Transverse speed of sound and density for a set of crystals that contain cobalt

In this example we computed the transverse speed of sound and density of 9 crystals that contain cobalt. Every calculation used MACE-MPA-0 and was run in MACE.

```
crystal            transverse speed of sound (km/s)  density (g/cm³)
Al3CoCu3 (Imm2)                               2.666             6.13
AlFeCo2 (Heusler)                             3.745             7.12
CoNiSiGe (P2_1/m)                             3.163             7.17
Fe3CoNi8 (Pmmm)                               3.436             8.61
Co2Cu (P-3m1)                                 3.134             8.94
Co2NiIrGe4 (Pm)                               2.546             9.71
CoCuAgRh (P1)                                 2.189             9.90
CoPd5 (C2/m)                                  2.253            11.00
Fe2CoPt (P2/m)                                2.231            11.75
```

The highest density in the table belonged to Fe2CoPt, with 11.75 g/cm³, and the lowest to Al3CoCu3, with 6.13 g/cm³. The transverse speed of sound and the density tended to move in opposite directions. Crystals whose transverse speed of sound was higher mostly had a density that was lower. The trend breaks for Fe3CoNi8 and Al3CoCu3. Although the transverse speed of sound of Fe3CoNi8 is higher (3.436 km/s, compared with 2.666 km/s for Al3CoCu3), the density of Fe3CoNi8 is higher (8.61 g/cm³, compared with 6.13 g/cm³). These results did not show whether each of the crystals can be made in practice, and some of them exist only on paper.